revTPSS calculations in VASP gave the band gaps listed here for 14 crystals that contain oxygen. The crystal structures were relaxed beforehand with r2SCAN. No calculation is needed for the mean atomic mass: the formula gives it.

\begin{tabular}{lrrr}
\hline
crystal & structure & mean atomic mass (u) & band gap (eV) \\
\hline
Hf3SnPb2O9 & P-3m1 & 80.84 & 2.13 \\
Ag3SbO4 & R3c & 63.67 & 0.00 \\
Ba3Nb2ZnO9 & P-3m1 & 53.81 & 2.92 \\
Zr3HfO8 & C2/m & 48.35 & 3.75 \\
WMoO6 & Cmmm & 46.97 & 0.23 \\
ZnCuSn2O6 & R3 & 46.23 & 0.00 \\
ZrHfSiSnO8 & I-4m2 & 45.38 & 3.69 \\
TiRuO3 & R3c & 39.39 & 0.53 \\
HfV3O8 & C2/m & 38.28 & 0.00 \\
CaZn3O4 & R3m & 37.53 & 0.97 \\
NbCrO4 & I-4m2 & 34.82 & 0.00 \\
Zn2AsHO5 & P-1 & 31.85 & 2.63 \\
CrMoO6 & P4/mbm & 30.49 & 0.00 \\
TiO2 & P4\_2/nmc & 26.62 & 2.63 \\
\hline
\end{tabular}

The 4 crystals that contain hafnium average 2.39 eV in band gap, the others 0.99 eV. Sorting by band gap gives no clear order in mean atomic mass.